Lattice parameter c, band gap and net spin moment per atom in a set of crystals of space group I-4m2 that contain sulfur

Using VASP with PBEsol, we calculated the lattice parameter c, band gap and net spin moment per atom for 8 crystals of space group I-4m2 that contain sulfur. The table shows what came out.

```
crystal    c (Å)  band gap (eV)  net moment per atom (μB)
KMnAgS2   13.300          0.656                      1.00
KLiMnS2   13.001          0.282                      1.00
KMnCuS2   13.116          0.165                      1.00
KMnAuS2   13.309          0.145                      1.00
CsCoCuS2  13.815          0.000                      0.51
MnHg2S3   17.201          0.000                      0.00
DyNbS4    11.182          0.000                      0.84
LiMnAgS2  11.569          0.000                      0.92
```

The 4 crystals that contain potassium have a mean net spin moment per atom of 1.00 μB, the others one of 0.57 μB. On the whole, the band gap goes up with the net spin moment per atom: where the net spin moment per atom is larger, the band gap tends to be larger too.

With PBEsol, calculated band gaps tend to come out smaller than the measured values.